**Work function and density of states near the Fermi level of sheets that contain oxygen**

For 6 sheets that contain oxygen I have computed the work function and density of states near the Fermi level with r2SCAN+D3(BJ), using GPAW. The results are collected in the table below.

```
crystal                            form  work function (eV)  DOS within 0.2 eV of the Fermi level (states/eV per atom)
In2O            turned 180°, In over In                4.25                                                      0.114
TiClO                          2 layers                5.17                                                      0.507
TiBrO                      single layer                4.84                                                      0.522
CoO2                           4 layers                8.04                                                      0.657
IrO2     turned 180°, O over a deeper O                6.54                                                      0.822
CuO2                           4 layers                7.82                                                      1.046
```

Looking down the table, I see that the crystals with a larger work function mostly show a higher density of states near the Fermi level too. A counterexample: TiClO (work function 5.17 eV, density of states near the Fermi level 0.507 states/eV per atom) and TiBrO (work function 4.84 eV, density of states near the Fermi level 0.522 states/eV per atom). The work function of TiClO is larger, yet its density of states near the Fermi level is lower. The largest work function in the table belongs to CoO2 and the smallest to In2O.